This table gives calculated densities of states near the Fermi level of 15 crystals that contain tin. The calculations were done with rev-vdW-DF2 in VASP. The calculations start from structures that had already been relaxed with PBE. Unlike the other values, the mean atomic mass comes directly from the formula.

```json
[
  {"crystal": "Mg6AlSn", "structure": "P-6m2", "DOS within 0.2 eV of the Fermi level (states/eV per atom)": 0.38, "mean atomic mass (u)": 36},
  {"crystal": "Ge4SnC3", "structure": "P3m1", "DOS within 0.2 eV of the Fermi level (states/eV per atom)": 0.22, "mean atomic mass (u)": 56},
  {"crystal": "Si2Sn3C3", "structure": "P3m1", "DOS within 0.2 eV of the Fermi level (states/eV per atom)": 0.25, "mean atomic mass (u)": 56},
  {"crystal": "Si2Sn", "structure": "P6/mmm", "DOS within 0.2 eV of the Fermi level (states/eV per atom)": 0.57, "mean atomic mass (u)": 58},
  {"crystal": "Si2Sn", "structure": "antifluorite", "DOS within 0.2 eV of the Fermi level (states/eV per atom)": 0.62, "mean atomic mass (u)": 58},
  {"crystal": "Si2Sn", "structure": "I4/mmm", "DOS within 0.2 eV of the Fermi level (states/eV per atom)": 0.47, "mean atomic mass (u)": 58},
  {"crystal": "Si3Ge5Sn2", "structure": "R3m", "DOS within 0.2 eV of the Fermi level (states/eV per atom)": 0.07, "mean atomic mass (u)": 68},
  {"crystal": "Mn5FeSn2", "structure": "Amm2", "DOS within 0.2 eV of the Fermi level (states/eV per atom)": 0.87, "mean atomic mass (u)": 71},
  {"crystal": "GeSn2C", "structure": "P-4m2", "DOS within 0.2 eV of the Fermi level (states/eV per atom)": 0.19, "mean atomic mass (u)": 81},
  {"crystal": "CuSnAs2", "structure": "I-42d", "DOS within 0.2 eV of the Fermi level (states/eV per atom)": 0.54, "mean atomic mass (u)": 83},
  {"crystal": "Ge3Sn", "structure": "R3m", "DOS within 0.2 eV of the Fermi level (states/eV per atom)": 0.09, "mean atomic mass (u)": 84},
  {"crystal": "Ge7Sn3", "structure": "Cm", "DOS within 0.2 eV of the Fermi level (states/eV per atom)": 0.09, "mean atomic mass (u)": 86},
  {"crystal": "PtSiSnC", "structure": "P3m1", "DOS within 0.2 eV of the Fermi level (states/eV per atom)": 0.43, "mean atomic mass (u)": 88},
  {"crystal": "CuSn", "structure": "NiAs type", "DOS within 0.2 eV of the Fermi level (states/eV per atom)": 0.33, "mean atomic mass (u)": 91},
  {"crystal": "Zr3Ta3Sn4", "structure": "Amm2", "DOS within 0.2 eV of the Fermi level (states/eV per atom)": 0.42, "mean atomic mass (u)": 129}
]
```

Compared crystal by crystal, mean atomic mass and density of states near the Fermi level follow no recognizable pattern. Similar mean atomic mass does not mean similar density of states near the Fermi level: CuSnAs2 and Ge3Sn have mean atomic masses of 83 u and 84 u, yet densities of states near the Fermi level of 0.54 states/eV per atom and 0.09 states/eV per atom. Mn5FeSn2 has the highest density of states near the Fermi level in the table (0.87 states/eV per atom), and Si3Ge5Sn2 has the lowest density of states near the Fermi level (0.07 states/eV per atom). The mean density of states near the Fermi level is 0.13 states/eV per atom among the 5 crystals that contain germanium and 0.49 states/eV per atom among the others.